### A table of band gap, density, mean nearest-neighbour distance and formation energy for crystals of space group R3

We used VASP 6.6.1 with LAK to calculate the band gap, density, mean nearest-neighbour distance and formation energy of 9 crystals of space group R3. The table shows what came out.

| crystal | band gap (eV) | density (g/cm³) | mean nearest-neighbour distance (Å) | formation energy (eV/atom) |
|---|---|---|---|---|
| BaSrScSbO6 | 4.5 | 5.867 | 2.1631 | −3.03 |
| ScAlGaInO6 | 4.0 | 5.478 | 1.9569 | −2.80 |
| BaSrScBiO6 | 2.3 | 6.478 | 2.2251 | −2.70 |
| Ru4SiPb3 | 0.0 | 11.739 | 2.5269 | 0.33 |
| RbKSn8P6O24 | 4.0 | 3.866 | 1.7200 | −2.19 |
| Ru4SiGe3 | 0.3 | 9.309 | 2.4418 | −0.36 |
| Mg2TiGeO6 | 3.8 | 4.344 | 1.9176 | −2.83 |
| TaWMoP3 | 0.0 | 10.108 | 2.4866 | −0.61 |
| ScAl2InO6 | 4.3 | 5.052 | 1.9297 | −3.08 |

- Ru4SiPb3 comes out with the highest density in the table, 11.739 g/cm³, while RbKSn8P6O24 has the lowest, 3.866 g/cm³.
- Here the density and the mean nearest-neighbour distance put the crystals in the same order, without a single exception.
- We split the table into the 6 crystals that contain oxygen and the others. The mean density is 5.181 g/cm³ for the first group and 10.385 g/cm³ for the second.